### Table of change in volume per atom, distance to the site's neighbours and substitution energy for point defects in crystals that contain silicon

In the table I have put together the change in volume per atom, distance to the site's neighbours and substitution energy of 15 point defects in crystals that contain silicon. I calculated every value myself in MACE 0.3.16 at the MACE-MPA-0 level.

| crystal | crystal structure | defect | change in volume (%) | mean distance to neighbours (Å) | substitution energy (eV) |
|---|---|---|---|---|---|
| Ta2Si | Ibam | Ga-doped, −1% biaxial strain in the (100) plane, cell of 24 atoms | 0.5 | 2.6221 | 1.09 |
| HfSiSe | P4/nmm | Br-doped, −1% biaxial strain in the (001) plane, cell of 48 atoms | 1.6 | 2.7698 | 1.08 |
| TaSiC2 | P3m1 | Sb-doped, cell of 32 atoms | 1.7 | 2.1986 | 2.78 |
| Al2Ga2SiO8 | Cm | Zn-doped, cell of 26 atoms | 2.8 | 2.0883 | 5.53 |
| HfPdSi | Pnma | Ga-doped, cell of 24 atoms | 0.7 | 2.7060 | 0.75 |
| Ru4Si3Ge | R3 | Bi-doped, cell of 32 atoms | 3.3 | 2.8662 | 3.18 |
| CoSi2 | fluorite | Sb-doped, cell of 24 atoms | 6.1 | 2.6628 | 4.61 |
| SiO2 | P3_121 | Al-doped, cell of 27 atoms | 7.7 | 1.7491 | 1.56 |
| SiGeO4 | I4_1md | B-doped, cell of 36 atoms | -0.5 | 1.9640 | 1.20 |
| Si3GeSn2N8 | Pm | Bi-doped, cell of 28 atoms | 7.0 | 2.1387 | 5.30 |
| WSi2 | I4/mmm | Nb-doped, −0.5% biaxial strain in the (001) plane, cell of 27 atoms | 0.3 | 2.6279 | -0.36 |
| Ni4Si3Ge | R3 | Ag-doped, cell of 32 atoms | 2.6 | 2.7008 | 2.54 |
| Si3Ge3N8 | Cc | Al-doped, cell of 28 atoms | -0.2 | 1.8507 | -2.11 |
| TiSi | Cmmm | Mg-doped, cell of 32 atoms | -1.0 | 2.7095 | 1.20 |
| Pt2Si3 | P6_3/mmc | Ni-doped, cell of 40 atoms | -1.1 | 2.4308 | 0.39 |

As far as I can see, the change in volume per atom tends to be larger where the substitution energy is higher, with some exceptions. An example that breaks the pattern is Zn-doped Al2Ga2SiO8 compared with Al-doped SiO2. Its substitution energy (5.53 eV) is higher than that of Al-doped SiO2 (1.56 eV), and still its change in volume per atom (2.8 %) is smaller than the 7.7 % of Al-doped SiO2.

All defects I considered are neutral. Their energies refer to atoms exchanged with the pure elements.